Listed below are 8 gallium-doped crystals with their distance to the site's neighbours, change in volume per atom and substitution energy, all calculated with SevenNet-l3i5+D3(BJ) in SevenNet 0.13.0.

\begin{tabular}{lrrrrr}
\hline
crystal & crystal structure & defect & mean distance to neighbours (Å) & change in volume (\%) & substitution energy (eV) \\
\hline
ScInO3 & R3c & Ga-doped, cell of 40 atoms & 2.08 & -1.472 & -0.36 \\
CdSnP2 & I-42d & Ga-doped, cell of 32 atoms & 2.41 & -1.239 & -0.51 \\
Cd3SeS2 & P3m1 & Ga-doped, cell of 36 atoms & 2.45 & -1.168 & -0.25 \\
MgCdSn2O6 & R3 & Ga-doped, cell of 40 atoms & 2.05 & -0.979 & 0.78 \\
AlInBi2 & P-4m2 & Ga-doped, cell of 32 atoms & 2.75 & -0.132 & -0.16 \\
CrSiTe3 & R-3 & Ga-doped, cell of 30 atoms & 2.55 & -0.046 & -0.17 \\
AlN & wurtzite & Ga-doped, +2.4\% biaxial strain in the (0001) plane, cell of 72 atoms & 1.97 & 0.234 & 1.87 \\
Be4TeO7 & F-43m & Ga-doped, cell of 48 atoms & 1.81 & 2.346 & 1.99 \\
\hline
\end{tabular}

Ga-doped Be4TeO7 has the largest change in volume per atom in the table, at 2.346 %, and Ga-doped ScInO3 the smallest, at -1.472 %. As a rule, though not always, the entries with a higher substitution energy also show a larger change in volume per atom. For Ga-doped MgCdSn2O6 (substitution energy 0.78 eV, change in volume per atom -0.979 %) and Ga-doped CrSiTe3 (substitution energy -0.17 eV, change in volume per atom -0.046 %), the tendency fails: the higher substitution energy belongs to Ga-doped MgCdSn2O6, yet its change in volume per atom is smaller. Of the entries, 3 contain cadmium. Their mean change in volume per atom is -1.129 %, against 0.186 % for the remainder.